The table lists the volume per atom, minimum direct gap and density of 7 crystals of space group R-3, calculated with AM05 in SIESTA.

| crystal | volume per atom (Å³) | minimum direct gap (eV) | density (g/cm³) |
|---|---|---|---|
| La2O3 | 18.683 | 3.93 | 5.8 |
| BaSnO3 | 16.475 | 2.87 | 6.1 |
| La2CdSiO6 | 12.334 | 4.06 | 6.9 |
| Li2NbBiO6 | 11.620 | 1.32 | 5.9 |
| CdGeO3 | 11.607 | 1.58 | 6.7 |
| Lu2CdSiO6 | 11.585 | 3.59 | 8.4 |
| LiTaO3 | 11.290 | 4.50 | 6.9 |

Crystals with a larger volume per atom mostly have a lower density. La2CdSiO6 and CdGeO3 go against this. La2CdSiO6 has the larger volume per atom (12.334 Å³ against 11.607 Å³), yet its density is higher: 6.9 g/cm³ against 6.7 g/cm³. Density is mean atomic mass over volume per atom. For La2CdSiO6 the numerator is 51.4 u, for CdGeO3 it is 46.6 u, and this difference outweighs the larger volume per atom of La2CdSiO6. Hence La2CdSiO6 is denser than CdGeO3. Of the crystals, 3 contain cadmium. Their mean density is 7.3 g/cm³, against 6.2 g/cm³ for the others.